The table below gives calculated distance to the site's neighbours, substitution energy and change in volume per atom for 8 iodine-doped crystals that contain tellurium, obtained with r2SCAN+D3(BJ) as implemented in the unnamed plane-wave code.

```json
[
  {"crystal": "Sb8Te3", "crystal structure": "C2/m", "defect": "I-doped, cell of 33 atoms", "mean distance to neighbours (Å)": 3.314, "substitution energy (eV)": 0.1, "change in volume (%)": 0.8},
  {"crystal": "Bi2Te2S", "crystal structure": "R-3m", "defect": "I-doped, cell of 35 atoms", "mean distance to neighbours (Å)": 3.240, "substitution energy (eV)": 0.1, "change in volume (%)": 1.3},
  {"crystal": "InSb3Te6", "crystal structure": "R3m", "defect": "I-doped, cell of 40 atoms", "mean distance to neighbours (Å)": 3.214, "substitution energy (eV)": -0.1, "change in volume (%)": 1.4},
  {"crystal": "Zr3Te2", "crystal structure": "I4/mmm", "defect": "I-doped, cell of 25 atoms", "mean distance to neighbours (Å)": 3.003, "substitution energy (eV)": 0.4, "change in volume (%)": 0.4},
  {"crystal": "SiTe2", "crystal structure": "CdI2 type", "defect": "I-doped, cell of 54 atoms", "mean distance to neighbours (Å)": 2.988, "substitution energy (eV)": -0.7, "change in volume (%)": 0.7},
  {"crystal": "Zr2TeSe2S", "crystal structure": "P3m1", "defect": "I-doped, cell of 48 atoms", "mean distance to neighbours (Å)": 2.981, "substitution energy (eV)": -0.8, "change in volume (%)": -0.3},
  {"crystal": "Hf3Te4S2", "crystal structure": "P3m1", "defect": "I-doped, cell of 36 atoms", "mean distance to neighbours (Å)": 2.941, "substitution energy (eV)": -0.3, "change in volume (%)": -0.3},
  {"crystal": "Hf2TeSeS2", "crystal structure": "P3m1", "defect": "I-doped, cell of 24 atoms", "mean distance to neighbours (Å)": 2.933, "substitution energy (eV)": -0.2, "change in volume (%)": -0.3}
]
```

There is a broad tendency for a larger change in volume per atom to go with a larger distance to the site's neighbours. One counter-example is I-doped InSb3Te6, whose change in volume per atom of 1.4 % is larger than the 0.8 % of I-doped Sb8Te3. Even so, its distance to the site's neighbours is smaller, at 3.214 Å compared with 3.314 Å. At 3.314 Å, the distance to the site's neighbours of I-doped Sb8Te3 is the largest in the table, whereas that of I-doped Hf2TeSeS2, at 2.933 Å, is the smallest.